Here we list mean nearest-neighbour distance, maximum zone-centre phonon frequency without LO shift, minimum direct gap and minimum optical phonon frequency for 8 crystals that contain oxygen. The calculations used PBE and were run in CP2K.

| crystal | mean nearest-neighbour distance (Å) | max. phonon at Γ, no LO shift (cm⁻¹) | minimum direct gap (eV) | min. optical phonon at Γ (cm⁻¹) |
|---|---|---|---|---|
| HfSeO (half-Heusler) | 2.5728 | 249 | 1.0 | -120.52 |
| CaTiTeO2 (P4/mmm) | 2.3448 | 362 | 0.9 | -438.64 |
| Li2YInO4 (I-4m2) | 2.2299 | 504 | 2.7 | 48.21 |
| LaLuCO (R3m) | 2.4725 | 530 | 0.3 | 78.04 |
| MgSnO3 (R-3) | 2.0726 | 589 | 2.4 | 144.40 |
| LaScIn2O6 (P-6m2) | 2.1982 | 598 | 1.3 | -215.64 |
| LuGaIn2O6 (P-6m2) | 2.0966 | 646 | 1.3 | 31.70 |
| SrWO4 (I4_1/a) | 1.9316 | 902 | 4.5 | 73.26 |

SrWO4 has the largest minimum direct gap in the table, 4.5 eV. LaLuCO has the smallest minimum direct gap, 0.3 eV. In most cases, the mean nearest-neighbour distance is smaller where the minimum direct gap is larger. This is a tendency, not a rule. The trend does not hold for Li2YInO4 and LuGaIn2O6. Minimum direct gap: 2.7 eV for Li2YInO4, 1.3 eV for LuGaIn2O6. Mean nearest-neighbour distance: 2.2299 Å for Li2YInO4, 2.0966 Å for LuGaIn2O6. So Li2YInO4 has the larger minimum direct gap, but its mean nearest-neighbour distance is larger.

A negative phonon frequency in this table is an imaginary frequency. It shows that the structure, as given, is not stable.